# Summary of work function and density of states near the Fermi level across films with (10-10) faces

The table lists work function and density of states near the Fermi level for 6 films with (10-10) faces, calculated with PBEsol in SIESTA. The crystal structures had been relaxed with LDA before these calculations.

```
crystal,crystal structure,film,work function (eV),DOS within 0.2 eV of the Fermi level (states/eV per atom)
NiPt(10-10),R-3m,5.4 Å,5.15,1.62
NiCu(10-10),R-3m,3.5 Å,4.90,1.44
MoP(10-10),NiAs type,8.3 Å,4.80,0.64
ScRuGe(10-10),P-62m,11.9 Å,3.63,0.57
NbSiC2(10-10),P6_3mc,13.7 Å,3.48,0.40
Pd2Si(10-10),P-62m,22.2 Å,4.70,0.21
```

Of all entries, NiPt(10-10) has the largest work function at 5.15 eV, while NbSiC2(10-10) has the smallest at 3.48 eV. In most cases a higher density of states near the Fermi level comes with a larger work function. The comparison between ScRuGe(10-10) and Pd2Si(10-10) breaks the pattern. The density of states near the Fermi level is 0.57 states/eV per atom for ScRuGe(10-10) and 0.21 states/eV per atom for Pd2Si(10-10), but the work function of ScRuGe(10-10), 3.63 eV, is smaller than the 4.70 eV found for Pd2Si(10-10).